**Electron affinity, minimum direct gap and ionisation energy of films that contain silicon**

For 7 films that contain silicon, this entry gives electron affinity, minimum direct gap and ionisation energy as obtained from PBE+D3(BJ) calculations in CP2K. Relaxed structures served as input, obtained beforehand with PBE.

```json
[
  {"crystal": "Si3C(11-20)", "crystal structure": "P3m1", "film": "3.4 Å", "electron affinity (eV)": 4.57, "minimum direct gap (eV)": 0.16, "ionisation energy (eV)": 4.738},
  {"crystal": "SiPbC2(11-20)", "crystal structure": "P3m1", "film": "3.4 Å", "electron affinity (eV)": 4.16, "minimum direct gap (eV)": 0.89, "ionisation energy (eV)": 4.984},
  {"crystal": "MgSiO3(001)", "crystal structure": "C2/m", "film": "11.1 Å", "electron affinity (eV)": 3.75, "minimum direct gap (eV)": 2.44, "ionisation energy (eV)": 6.187},
  {"crystal": "Si3N4(0001)", "crystal structure": "P6_3/m", "film": "5.9 Å", "electron affinity (eV)": 3.83, "minimum direct gap (eV)": 2.54, "ionisation energy (eV)": 6.351},
  {"crystal": "SnSiO4(100)", "crystal structure": "P2_1", "film": "13.9 Å", "electron affinity (eV)": 5.45, "minimum direct gap (eV)": 2.64, "ionisation energy (eV)": 8.053},
  {"crystal": "MgSiN2(010)", "crystal structure": "Pna2_1", "film": "9.7 Å", "electron affinity (eV)": 2.69, "minimum direct gap (eV)": 3.15, "ionisation energy (eV)": 5.623},
  {"crystal": "SiO2(110)", "crystal structure": "C222_1", "film": "4.4 Å", "electron affinity (eV)": 2.69, "minimum direct gap (eV)": 5.78, "ionisation energy (eV)": 8.467}
]
```

Of the crystals listed, SiO2(110) has the highest ionisation energy, 8.467 eV, and Si3C(11-20) the lowest, 4.738 eV. In most cases, a crystal whose minimum direct gap is larger also has a higher ionisation energy. Compared with Si3N4(0001), MgSiN2(010) has a larger minimum direct gap, 3.15 eV against 2.54 eV. Even so, its ionisation energy of 5.623 eV is lower than that of Si3N4(0001), 6.351 eV.